**Calculated band gaps of crystals of space group R3**

We consider here 9 crystals of space group R3, whose band gaps were computed with LAK in VASP and are listed in the table that follows. The crystal structures had previously been relaxed with PBE. It should be borne in mind that the mean atomic mass follows from the formula rather than from the calculations.

| crystal | band gap (eV) | mean atomic mass (u) |
|---|---|---|
| TaNbAg2O6 | 2.47 | 58.6 |
| ScBBi2O6 | 3.44 | 57.0 |
| LuY3O6 | 5.13 | 53.8 |
| ScIn3O6 | 2.84 | 48.5 |
| NbMn2AlS6 | 0.00 | 42.2 |
| Zn2GeSnO6 | 2.48 | 41.8 |
| Li2NbOsO6 | 0.00 | 39.3 |
| AlGa3O6 | 4.02 | 33.2 |
| Li2NbSbO6 | 3.31 | 32.5 |

One looks in vain here for a systematic link between the mean atomic mass and the band gap. For the other crystals the mean band gap is 3.58 eV, while for the 4 that contain niobium it is 1.45 eV. Although the mean atomic mass of NbMn2AlS6, 42.2 u, is close to that of Zn2GeSnO6, 41.8 u, their band gaps differ markedly, at 0.00 eV and 2.48 eV. The calculations leave open whether every crystal considered here can be produced, and certain of them are known only as hypothetical structures.